Using PBE as implemented in VASP, we computed the mean nearest-neighbour distance, density of states near the Fermi level and formation energy of 12 crystals that contain arsenic. The table below summarizes these values.

| crystal | structure | mean nearest-neighbour distance (Å) | DOS within 0.2 eV of the Fermi level (states/eV per atom) | formation energy (eV/atom) |
|---|---|---|---|---|
| MgPtAs2 | R3m | 2.45 | 0.6 | -0.111 |
| CdAs | NiAs type | 2.87 | 0.6 | 0.168 |
| Sc2Ga2SbAsP2 | Pmm2 | 2.51 | 0.1 | -0.474 |
| CdHgAsF | R3m | 2.42 | 0.3 | -0.550 |
| Ga4AsN3 | Cm | 2.05 | 0.1 | -0.144 |
| SrPd2As2 | P4/nmm | 2.72 | 0.5 | -0.770 |
| InCd3As2P | P-6m2 | 2.69 | 0.6 | 0.036 |
| InBAsN | R3m | 1.85 | 0.0 | -0.059 |
| Na2TaNbAs4 | C2/m | 2.72 | 0.4 | -0.414 |
| MgSiAs2 | R-3m | 2.62 | 0.4 | -0.116 |
| Sc2TaAsN4 | P-6m2 | 2.23 | 0.1 | -0.975 |
| In3BiAs3P | Amm2 | 2.69 | 0.2 | -0.061 |

Among these crystals, CdAs has the largest mean nearest-neighbour distance at 2.87 Å, while InBAsN has the smallest at 1.85 Å. In general, the density of states near the Fermi level is higher where the mean nearest-neighbour distance is larger, although the trend is not strict. An exception is Na2TaNbAs4: its mean nearest-neighbour distance is larger than that of MgPtAs2 (2.72 Å against 2.45 Å), yet its density of states near the Fermi level is lower (0.4 states/eV per atom against 0.6 states/eV per atom). The mean nearest-neighbour distance of SrPd2As2 (2.72 Å) is close to that of In3BiAs3P (2.69 Å), whereas their density of states near the Fermi level is clearly different (0.5 states/eV per atom and 0.2 states/eV per atom).